Computed shear modulus, minimum optical phonon frequency and volume per atom for crystals that contain antimony

Here we collect the shear modulus, minimum optical phonon frequency and volume per atom of 13 crystals that contain antimony. Every value was calculated with PET-OMat-S, using UPET 0.3.1.

| crystal | shear modulus (GPa) | min. optical phonon at Γ (cm⁻¹) | volume per atom (Å³) |
|---|---|---|---|
| GaSbO4 (C2/m) | 49.5 | 102.18 | 12.944 |
| MnCrAlSb (P2_1) | 48.5 | 97.47 | 15.708 |
| VCo2MoSb4 (P-6m2) | 57.3 | 78.14 | 18.473 |
| Ca6BiSbN2 (Fm-3m) | 47.8 | 77.34 | 23.471 |
| Al2GaSbAs2 (I-4m2) | 33.5 | 65.23 | 25.788 |
| BaCaMg4Sb4 (P2/m) | 23.1 | 61.13 | 31.092 |
| LaZnAuSb2 (P3m1) | 23.9 | 51.75 | 28.490 |
| Al8Sb3As5 (Cm) | 34.1 | 51.50 | 25.950 |
| ZnAlSbSe (R3m) | 26.1 | 50.57 | 27.099 |
| Ga2InSb3 (I-4m2) | 22.5 | 41.39 | 32.144 |
| Mn2BiSbO6 (Cm) | 35.9 | 41.26 | 13.503 |
| In4Sb2PN (Pmm2) | 19.5 | 32.17 | 27.769 |
| AuSbO2 (R-3m) | 10.4 | −84.94 | 17.747 |

No crystal here goes above the shear modulus of VCo2MoSb4, which is 57.3 GPa, or below that of AuSbO2, which is 10.4 GPa. A higher shear modulus mostly goes with a higher minimum optical phonon frequency here, although the trend is not strict. Mn2BiSbO6 goes against this: its shear modulus is higher than that of BaCaMg4Sb4 (35.9 GPa against 23.1 GPa), yet its minimum optical phonon frequency is lower (41.26 cm⁻¹ against 61.13 cm⁻¹). In this table a negative phonon frequency stands for an imaginary one, which means the structure is not stable in this form.